## Data on crystals of three elements: formation energy and band gap

Listed here are 6 crystals of three elements with their formation energy and band gap, all calculated with rev-vdW-DF2 using Quantum ESPRESSO 7.5.

```json
[
  {"crystal": "ZrSn2S6", "structure": "P-3m1", "formation energy (eV/atom)": -0.9086, "band gap (eV)": 0.886},
  {"crystal": "W4Te7Se", "structure": "Pm", "formation energy (eV/atom)": -0.0765, "band gap (eV)": 0.736},
  {"crystal": "PbSnS2", "structure": "R3m", "formation energy (eV/atom)": -0.3866, "band gap (eV)": 0.730},
  {"crystal": "Pd2SeS3", "structure": "Pc", "formation energy (eV/atom)": -0.3367, "band gap (eV)": 0.000},
  {"crystal": "ZrTiSe4", "structure": "P-3m1", "formation energy (eV/atom)": -1.2694, "band gap (eV)": 0.000},
  {"crystal": "InB4Sb5", "structure": "R3m", "formation energy (eV/atom)": 0.3917, "band gap (eV)": 0.000}
]
```

There is no evident connection here between formation energy and band gap.